We ran PBEsol calculations in VASP 6.6.1 for 10 crystals that contain zinc. The table shows the resulting formation energy and mean nearest-neighbour distance.

```
crystal      structure  formation energy (eV/atom)  mean nearest-neighbour distance (Å)
ZnBe2             C2/c                      0.1254                               2.3577
ZnPb4             Ccce                      0.0886                               2.9159
Mg3Zn         P6_3/mmc                     −0.0307                               2.9458
ZnAlRe2Mo2          Cm                     −0.0432                               2.6207
Zn3Sn2Te4Se         Cm                     −0.2234                               2.6223
Zn4SnSe4S         C2/m                     −0.4422                               2.5791
Zn2Pb2SeS3        P3m1                     −0.4937                               2.5159
Zn3AuSbO6         R-3c                     −1.0214                               1.9654
Zn3Al2O6           R3m                     −2.1687                               1.9239
BaZnF4            R-3m                     −2.8899                               2.2242
```

Mg3Zn has the largest mean nearest-neighbour distance, at 2.9458 Å. Zn3Al2O6 has the smallest mean nearest-neighbour distance, at 1.9239 Å. In most cases, the crystal with the higher formation energy also has the larger mean nearest-neighbour distance. The trend fails for ZnBe2 and Zn3Sn2Te4Se. ZnBe2 has the higher formation energy of the two, 0.1254 eV/atom against −0.2234 eV/atom. Still, its mean nearest-neighbour distance is smaller, at 2.3577 Å against 2.6223 Å.